# Computed mean nearest-neighbour distance, maximum zone-centre phonon frequency without LO shift and lattice parameter c in crystals of the WC type

The table below lists the mean nearest-neighbour distance, maximum zone-centre phonon frequency without LO shift and lattice parameter c of 11 crystals of the WC type, which I calculated with CHGNet 0.3.0 in the chgnet package. Unlike the other values, the mean atomic mass follows from the chemical formula and not from the calculations.

```
crystal	mean nearest-neighbour distance (Å)	max. phonon at Γ, no LO shift (cm⁻¹)	mean atomic mass (u)	c (Å)
MgIn	3.1341	118.83	69.56	4.93
LiMg	3.0665	275.03	15.62	4.94
ZnIn	2.9166	118.38	90.10	4.22
VN	2.0620	339.19	32.47	2.63
TaN	2.2383	535.68	97.48	2.92
MoP	2.4645	270.72	63.46	3.21
WC	2.2144	415.23	97.93	2.86
WP	2.4614	258.02	107.41	3.24
InCd	3.2678	37.11	113.61	5.48
NbN	2.2473	513.96	53.46	2.89
WN	2.2089	293.03	98.92	2.93
```

At one end of the range in maximum zone-centre phonon frequency without LO shift stands TaN with 535.68 cm⁻¹, at the other InCd with 37.11 cm⁻¹. If I compare two crystals from the table, the one with the higher maximum zone-centre phonon frequency without LO shift more often than not has the smaller lattice parameter c. Not every pair fits. For TaN and VN the maximum zone-centre phonon frequency without LO shift is 535.68 cm⁻¹ and 339.19 cm⁻¹, the lattice parameter c 2.92 Å and 2.63 Å, so TaN has the larger lattice parameter c in spite of its higher maximum zone-centre phonon frequency without LO shift. I find a rise in maximum zone-centre phonon frequency without LO shift at each step of VN 339.19 cm⁻¹, NbN 513.96 cm⁻¹, TaN 535.68 cm⁻¹, where one element is replaced by the one below it in the group. LiMg and MoP have nearly the same maximum zone-centre phonon frequency without LO shift (275.03 cm⁻¹ and 270.72 cm⁻¹), but their lattice parameter c differs clearly: 4.94 Å against 3.21 Å.